# Calculated mean nearest-neighbour distance and surface energy of films with (001) faces that contain carbon

This table holds the mean nearest-neighbour distance and surface energy that I calculated for 13 films with (001) faces that contain carbon. The calculations were done with PET-OMat-S in UPET 0.3.1.

| crystal | crystal structure | film | mean nearest-neighbour distance (Å) | surface energy (J/m²) |
|---|---|---|---|---|
| NbC(001) | rock salt | 6.7 Å | 2.190 | 1.156 |
| VC(001) | rock salt | 4.1 Å | 2.005 | 1.282 |
| ZrC(001) | rock salt | 4.7 Å | 2.231 | 1.595 |
| Ta4NbC4(001) | I4/m | 8.9 Å | 2.140 | 1.668 |
| Nb3CN2(001) | Immm | 4.7 Å | 2.172 | 1.714 |
| Ti2C(001) | Fd-3m | 4.3 Å | 2.096 | 1.774 |
| Ti3CN2(001) | Immm | 18.2 Å | 2.099 | 2.469 |
| Ta2NbC3(001) | Immm | 9.5 Å | 2.184 | 2.915 |
| W2C(001) | Pbcn | 7.8 Å | 2.086 | 2.975 |
| Ta2VC3(001) | Immm | 4.6 Å | 2.146 | 3.092 |
| Ti2VC3(001) | Immm | 9.0 Å | 2.056 | 3.195 |
| ZrHf2C3(001) | Immm | 14.7 Å | 2.261 | 3.309 |
| HfTa2C3(001) | Immm | 14.4 Å | 2.217 | 3.334 |

Of all the crystals, HfTa2C3(001) has the highest surface energy, at 3.334 J/m², and NbC(001) has the lowest, at 1.156 J/m². The surface energy and the mean nearest-neighbour distance do not appear to be related in any clear way here.